### Results for crystals that contain niobium: formation energy, density of states near the Fermi level and mean nearest-neighbour distance

The table lists formation energy, density of states near the Fermi level and mean nearest-neighbour distance for 12 crystals that contain niobium, calculated with r2SCAN in VASP 6.6.1. The column for mean atomic mass is computed from the formula alone.

| crystal | formation energy (eV/atom) | mean atomic mass (u) | DOS within 0.2 eV of the Fermi level (states/eV per atom) | mean nearest-neighbour distance (Å) |
|---|---|---|---|---|
| Ta3Nb2 (I4/mmm) | -0.003 | 146 | 1.342 | 2.858 |
| Nb3AlPtW3 (R3) | -0.176 | 132 | 1.123 | 2.597 |
| TaNbP2 (R-3m) | -0.588 | 84 | 0.715 | 2.523 |
| NbW (P4/nmm) | -0.032 | 138 | 0.643 | 2.782 |
| TiNbVN3 (P3m1) | -1.431 | 39 | 0.554 | 2.109 |
| NbAl (Cmme) | -0.144 | 60 | 0.489 | 2.733 |
| ZrNbSiGe (Pmm2) | -0.407 | 71 | 0.458 | 2.664 |
| Nb4P2O (P-6m2) | -0.980 | 64 | 0.438 | 2.273 |
| NbCo2Ni (P4/mmm) | -0.124 | 67 | 0.325 | 2.547 |
| Nb2AlN (P6_3/mmc) | -0.853 | 57 | 0.263 | 2.355 |
| NbMo3C2N2 (Pm) | -0.433 | 54 | 0.250 | 2.187 |
| Ta3Nb2N5 (Amm2) | -1.366 | 80 | 0.036 | 2.221 |

Mean nearest-neighbour distance and formation energy tend to move together here. Crystals with a larger mean nearest-neighbour distance mostly show a higher formation energy. ZrNbSiGe and NbCo2Ni do not follow this tendency. ZrNbSiGe has the larger mean nearest-neighbour distance (2.664 Å against 2.547 Å), but its formation energy is lower (-0.407 eV/atom against -0.124 eV/atom). Of all entries, Ta3Nb2 shows the largest mean nearest-neighbour distance (2.858 Å) and TiNbVN3 the smallest (2.109 Å).